# Calculated lattice parameter a, c-axis product of resistivity and mean free path, basal-plane phonon-limited resistivity at 300 K and electron–phonon coupling constant for crystals of space group P4/mmm that contain germanium

Each row of the table is one of 9 crystals of space group P4/mmm that contain germanium. The columns hold lattice parameter a, c-axis product of resistivity and mean free path, basal-plane phonon-limited resistivity at 300 K and electron–phonon coupling constant. These were obtained from calculations with PBEsol in the unnamed code.

| crystal | a (Å) | c-axis product of resistivity and mean free path (×10⁻¹⁶ Ω m²) | basal-plane phonon-limited resistivity at 300 K (μΩ cm) | electron–phonon coupling λ |
|---|---|---|---|---|
| NbWGe4 | 3.3298 | 42.376 | 14.8 | 0.225 |
| ZrTaGe2 | 3.7481 | 12.724 | 54.2 | 0.784 |
| ZrHfSiGe | 3.7871 | 37.465 | 35.4 | 0.224 |
| VWSi2Ge2 | 3.2116 | 54.578 | 14.9 | 0.174 |
| TiMoGe4 | 3.2971 | 21.453 | 17.9 | 0.323 |
| HfRu2Ge | 3.1471 | 63.556 | 19.6 | 0.348 |
| Pd4SiGe | 3.9365 | 6.838 | 8.3 | 0.289 |
| TiRu2Ge | 3.0485 | 43.817 | 20.1 | 0.291 |
| VWGe4 | 3.2723 | 41.914 | 15.8 | 0.199 |

Sorting by lattice parameter a gives a rough picture of the c-axis product of resistivity and mean free path. Crystals with a larger lattice parameter a mostly have a smaller c-axis product of resistivity and mean free path. NbWGe4 and TiMoGe4 are an example of an exception. Although the lattice parameter a of NbWGe4 is larger, at 3.3298 Å against 3.2971 Å, its c-axis product of resistivity and mean free path is larger, at 42.376 ×10⁻¹⁶ Ω m² against 21.453 ×10⁻¹⁶ Ω m². The c-axis product of resistivity and mean free path ranges from 6.838 ×10⁻¹⁶ Ω m² for Pd4SiGe to 63.556 ×10⁻¹⁶ Ω m² for HfRu2Ge.